# Computed change in volume per atom and distance to the site's neighbours for arsenic-doped crystals

This table brings together 10 arsenic-doped crystals and reports their change in volume per atom and distance to the site's neighbours, which we compute with LDA in Quantum ESPRESSO 7.5.

| crystal | crystal structure | defect | change in volume (%) | mean distance to neighbours (Å) |
|---|---|---|---|---|
| MnTe | NiAs type | As-doped, cell of 32 atoms | −0.162 | 2.481 |
| Sn4SeS7 | R3m | As-doped, cell of 24 atoms | −0.060 | 2.705 |
| MoSiC2 | P3m1 | As-doped, cell of 32 atoms | 2.925 | 2.411 |
| TaWMo3P5 | P3m1 | As-doped, cell of 40 atoms | 0.555 | 2.520 |
| CsZnBP2O8 | P-1 | As-doped, cell of 26 atoms | 1.987 | 1.709 |
| SiGe | Pmm2 | As-doped, cell of 24 atoms | 0.179 | 2.447 |
| ZrHf2TiSi8 | Pm | As-doped, cell of 24 atoms | 0.619 | 2.677 |
| MoP | WC type | As-doped, cell of 36 atoms | 0.677 | 2.480 |
| NbAlO4 | Cmmm | As-doped, cell of 24 atoms | 6.598 | 2.371 |
| AlN | wurtzite | As-doped, cell of 36 atoms | 4.755 | 2.242 |

On the whole, the change in volume per atom falls as the distance to the site's neighbours rises: where the distance to the site's neighbours is larger, the change in volume per atom is mostly smaller. One exception involves As-doped ZrHf2TiSi8 and As-doped MnTe. Although As-doped ZrHf2TiSi8 has the larger distance to the site's neighbours, with 2.677 Å against 2.481 Å, its change in volume per atom of 0.619 % is larger than that of As-doped MnTe, −0.162 %. The distance to the site's neighbours ranges from 1.709 Å for As-doped CsZnBP2O8 to 2.705 Å for As-doped Sn4SeS7. Averaged over the 3 crystals that contain phosphorus, the distance to the site's neighbours comes to 2.236 Å, compared with 2.476 Å for the rest.